# Crystals of space group Fmm2 and their net spin moments per atom

We calculated the net spin moments per atom of 17 crystals of space group Fmm2 with PBEsol, using GPAW 26.7.0, and the results are listed below. The mean atomic mass column is not computed by the method. It is fixed by the formula of each crystal.

| crystal | mean atomic mass (u) | net moment per atom (μB) |
|---|---|---|
| Fe2Co3Ni2Pt | 75.12 | 1.440 |
| Fe2CoNi2Pt3 | 109.16 | 1.195 |
| Co5Cu3 | 60.66 | 1.018 |
| MnIn2AgSe2S2 | 76.81 | 0.531 |
| Co3PdB2 | 50.81 | 0.468 |
| Li2VS2 | 25.79 | 0.368 |
| Co2NiPtB2 | 65.54 | 0.236 |
| Cs2OsBr3Cl3 | 89.12 | 0.222 |
| MnCu2PtS4 | 63.17 | 0.205 |
| La3Fe4Ru4B6 | 65.25 | 0.162 |
| Nb2CrWN4 | 59.71 | 0.155 |
| CoCu2SnSe4 | 77.58 | 0.000 |
| CoCu2SnS4 | 54.12 | 0.000 |
| FeCu2SiTe4 | 90.18 | 0.000 |
| MnAl2Te4 | 88.47 | 0.000 |
| Fe2SiGe3 | 59.61 | 0.000 |
| FeAg2SnS4 | 64.82 | 0.000 |

Compare Co5Cu3 and Nb2CrWN4. Their mean atomic mass is close (60.66 u versus 59.71 u), while their net spin moment per atom is not (1.018 μB versus 0.155 μB). Sorting by mean atomic mass does not bring any clear order into net spin moment per atom for this set. Averaged over the 3 crystals that contain nickel, the net spin moment per atom is 0.957 μB, compared with 0.224 μB for the rest.